### The volume per atom and density of crystals of two elements from calculation

Below are the volume per atom and density of 12 crystals of two elements. They were calculated, not measured. The method was PBEsol, and the program was Quantum ESPRESSO.

| crystal | volume per atom (Å³) | density (g/cm³) |
|---|---|---|
| CoRu3 (P-6m2) | 12.7 | 11.9 |
| Ru3Ge2 (P-6m2) | 15.3 | 9.8 |
| VMo3 (Fm-3m) | 14.7 | 9.6 |
| Nb4N3 (I4/mmm) | 11.6 | 8.4 |
| Nb2C (Pnma) | 13.8 | 7.9 |
| MoB2 (P6_3/mmc) | 9.0 | 7.2 |
| GeO2 (fluorite) | 9.1 | 6.4 |
| NbP (zinc blende) | 21.1 | 4.9 |
| LiBr (NiAs type) | 19.7 | 3.7 |
| CaC2 (C2/m) | 15.6 | 2.3 |
| CaLi2 (I4/mmm) | 27.1 | 1.1 |
| BeH2 (P3_121) | 7.3 | 0.8 |

- In this table, the volume per atom does not follow the density in any clear way.
- The density follows from two quantities. These are the mean atomic mass and the volume per atom. The first is divided by the second. A factor of 1.6605 converts u/Å³ to g/cm³.
- Sorted by volume per atom, the table starts with BeH2 at 7.3 Å³. It ends with CaLi2 at 27.1 Å³.